### Computed density of states near the Fermi level and work function of films with (110) faces

The table lists density of states near the Fermi level and work function for 11 films with (110) faces. We compute every value with r2SCAN, running VASP 6.6.1. The geometry comes from another method: we relax each crystal structure with PBE before computing anything else.

| crystal | crystal structure | film | DOS within 0.2 eV of the Fermi level (states/eV per atom) | work function (eV) |
|---|---|---|---|---|
| VPt2(110) | Immm | 8.9 Å | 1.130 | 5.194 |
| NiCuRu(110) | I4mm | 3.7 Å | 1.407 | 4.858 |
| Nb(110) | bcc | 7.0 Å | 1.308 | 4.662 |
| MnCoPd2(110) | Pmmm | 8.9 Å | 0.462 | 4.601 |
| NiSi2(110) | fluorite | 3.8 Å | 0.291 | 4.521 |
| Mo(110) | bcc | 11.2 Å | 0.743 | 4.493 |
| TiMoSi4(110) | F222 | 6.1 Å | 0.546 | 4.297 |
| LuInAu2(110) | Heusler | 4.9 Å | 0.541 | 4.130 |
| AgPb(110) | – | 13 Å, Ag at the surface | 0.372 | 3.960 |
| Mg2ZnPd(110) | Heusler | 9.1 Å | 0.476 | 3.883 |
| Na2CdPb(110) | F-43m | 5.3 Å | 0.161 | 2.742 |

Of all these crystals, Na2CdPb(110) shows the smallest work function at 2.742 eV, while VPt2(110) reaches 5.194 eV, the largest work function here. The table shows a clear tendency. Crystals whose work function is larger mostly have a density of states near the Fermi level that is higher too. Not every pair follows it. MnCoPd2(110) has a work function of 4.601 eV and TiMoSi4(110) one of 4.297 eV, but the density of states near the Fermi level of MnCoPd2(110) is 0.462 states/eV per atom, which is lower than the 0.546 states/eV per atom of TiMoSi4(110). Another pair that doesn't fit is NiSi2(110) and LuInAu2(110). If you put their numbers side by side, the work function is 4.521 eV for NiSi2(110) and 4.130 eV for LuInAu2(110), so NiSi2(110) has the larger work function. The density of states near the Fermi level, though, is 0.291 states/eV per atom for NiSi2(110) and 0.541 states/eV per atom for LuInAu2(110), which makes it lower for NiSi2(110).